## Calculated change in volume per atom and distance to the site's neighbours of point defects in crystals that contain aluminium

The table below lists the change in volume per atom and distance to the site's neighbours of 10 point defects in crystals that contain aluminium, calculated with r2SCAN+D3(BJ) in VASP.

\begin{tabular}{lrrrr}
\hline
crystal & crystal structure & defect & change in volume (\%) & mean distance to neighbours (Å) \\
\hline
Al & P6\_3/mmc & Pb-doped, +2\% biaxial strain in the (0001) plane, cell of 36 atoms & 2.29 & 2.966 \\
Al2PN & R3m & O-doped, cell of 28 atoms & 1.01 & 2.137 \\
Rb2KAlF6 & Fm-3m & Na-doped, cell of 40 atoms & -2.92 & 2.400 \\
Al2TeSe & P6\_3mc & As-doped, cell of 32 atoms & -1.18 & 2.436 \\
AlPS4 & I222 & 6.25\% I & 5.64 & 2.784 \\
AlBPN & P-6m2 & 11.1\% Si & -3.62 & 1.701 \\
AlB2PN2 & Cm & 12.5\% O & -3.54 & 1.425 \\
Al8Se7S & Pm & Sb-doped, cell of 32 atoms & 0.97 & 2.624 \\
AlInAs2 & P-3m1 & 25\% Sn & 7.46 & 3.086 \\
AlGaIn2Te4 & P3m1 & Si-doped, cell of 32 atoms & -0.26 & 2.647 \\
\hline
\end{tabular}

The distance to the site's neighbours is largest for AlInAs2 with 25% Sn (3.086 Å) and smallest for AlB2PN2 with 12.5% O (1.425 Å). The data suggest that the distance to the site's neighbours is generally larger in crystals whose change in volume per atom is larger. One departure from the trend involves O-doped Al2PN and As-doped Al2TeSe: O-doped Al2PN has the larger change in volume per atom of the two (1.01 % versus -1.18 %) but the smaller distance to the site's neighbours (2.137 Å versus 2.436 Å). Those 3 crystals that contain nitrogen show a mean distance to the site's neighbours of 1.754 Å, whereas the others show 2.706 Å.